## Table of net spin moment per atom, density of states near the Fermi level and degree of spin polarisation near the Fermi level for crystals of space group R3m

The table lists the net spin moment per atom, density of states near the Fermi level and degree of spin polarisation near the Fermi level of 7 crystals of space group R3m, calculated with LDA in Quantum ESPRESSO. The geometries come from an earlier relaxation with PBEsol. The mean atomic mass requires no calculation of the crystal. It follows from the formula alone.

| crystal | net moment per atom (μB) | DOS within 0.2 eV of the Fermi level (states/eV per atom) | degree of spin polarisation (%) | mean atomic mass (u) |
|---|---|---|---|---|
| Mn2NiPdSb2 | 1.334 | 0.3 | 90 | 86 |
| ZrHf2Cr2N5 | 0.430 | 0.4 | 14 | 62 |
| AlFeAs2S6 | 0.239 | 0.5 | 49 | 43 |
| AlFeAs2Se6 | 0.263 | 0.6 | 39 | 71 |
| Co2NiCu2 | 0.713 | 0.8 | 54 | 61 |
| Co2NiCu | 0.908 | 0.9 | 60 | 60 |
| Ni2PdPt | 0.472 | 1.6 | 62 | 105 |

The highest degree of spin polarisation near the Fermi level in the table belongs to Mn2NiPdSb2, the lowest degree of spin polarisation near the Fermi level to ZrHf2Cr2N5. Crystals with a larger net spin moment per atom tend to have a higher degree of spin polarisation near the Fermi level as well, though not without exception. ZrHf2Cr2N5 and AlFeAs2S6 go against this tendency: ZrHf2Cr2N5 has the larger net spin moment per atom of the two (0.430 μB against 0.239 μB), yet its degree of spin polarisation near the Fermi level, 14 %, is lower than that of AlFeAs2S6, 49 %. Among the crystals, 4 contain nickel. Their degrees of spin polarisation near the Fermi level average 66 %, those of the others 34 %.